Computed values of net spin moment per atom and band gap for crystals that contain oxygen

The table below lists the net spin moment per atom and band gap of 7 crystals that contain oxygen, as calculated with PBEsol in CP2K. The calculations were performed on structures previously relaxed with HSE06. The column of mean atomic masses was derived from the formulas, not from the calculations.

```
crystal     structure  net moment per atom (μB)  band gap (eV)  mean atomic mass (u)
Ba2Al3FeO8         P3                      0.36           1.94                    39
SrMnWO6          P312                      0.33           1.86                    47
SrMnSO6          P312                      0.33           1.04                    30
SrMnTeO6         P312                      0.33           1.34                    41
Ba2AlRuO6       Fm-3m                      0.27           0.00                    50
ScVB2O6           R-3                      0.20           0.21                    21
Y2NiO4         I4/mmm                      0.00           0.35                    43
```

- As a rule, though not without exceptions, the net spin moment per atom is larger for those crystals whose band gap is larger.
- An exception to this is found in Y2NiO4 and Ba2AlRuO6. The band gap of Y2NiO4 is larger (0.35 eV against 0.00 eV), yet its net spin moment per atom is smaller, at 0.00 μB compared with 0.27 μB.
- The 3 crystals that contain strontium have a mean net spin moment per atom of 0.33 μB, whereas the mean for the others is 0.21 μB.